**Effective hole mass and band gap of crystals that contain phosphorus, computed values**

For 17 crystals that contain phosphorus, the effective hole mass and band gap given here were obtained from PBE+D3 calculations carried out with SIESTA. The band gaps obtained with PBE+D3 are, as a rule, smaller than those found by measurement.

```
crystal,structure,hole mass (mₑ),band gap (eV)
GaInP2,Cm,0.165,1.0
BeGeAsP,I2_12_12_1,0.201,0.8
CaZn2P2,P-3m1,0.223,0.9
LiZnP,half-Heusler,0.230,1.3
AlGa4P5,I-4,0.237,1.7
Al2InAsP2,I-4m2,0.251,1.6
Al2GaAsP2,I-4m2,0.259,1.6
B2PN,Amm2,0.263,0.4
Al3As2P,Imm2,0.273,1.5
AlGaInP3,Cm,0.284,1.1
Al3As2P,Cmc2_1,0.337,1.9
LiMgP,half-Heusler,0.382,1.6
Mg2SiSnP4,I-4,0.388,1.6
SnPbP2,R3m,0.414,0.5
Al5P4N,Imm2,0.427,0.6
In3BP4,P-43m,0.485,0.5
Li3P,P6_3/mmc,0.675,0.7
```

The band gap ranges from 0.4 eV for B2PN up to 1.9 eV for Al3As2P (Cmc2_1). The values give no clear sign that the effective hole mass depends on the band gap here. Among the 7 crystals that contain aluminium, the band gap averages 1.4 eV, whereas the others give a mean of 0.9 eV.